# How crystals that contain tellurium compare in formation energy, volume per atom and band gap

Each of the 8 crystals that contain tellurium in this table has its formation energy, volume per atom and band gap from an r2SCAN calculation run in GPAW 26.7.0.

```
crystal	structure	formation energy (eV/atom)	volume per atom (Å³)	band gap (eV)
Ca4TeSe3	Pm-3m	-2.175	27.92	2.4
Rb2TeCl6	Fm-3m	-1.491	29.79	2.8
Sn2TeSe	P4/mmm	-0.295	29.77	0.0
Pb2TeSe	P4/mmm	-0.553	32.18	0.4
Ge2SnTe2Se	Cm	-0.148	28.17	0.5
Sn3Te2Se	C2/m	-0.295	30.42	0.0
GeSb2Te4	I-4m2	0.013	31.59	0.0
GaAgTeSe	P4mm	0.078	23.55	0.0
```

In most rows, formation energy and band gap pull in opposite directions: a higher formation energy usually comes with a smaller band gap. One pair that goes against it is Ge2SnTe2Se and Sn2TeSe. Although Ge2SnTe2Se has the higher formation energy, -0.148 eV/atom compared with -0.295 eV/atom, its band gap of 0.5 eV is larger than the 0.0 eV of Sn2TeSe.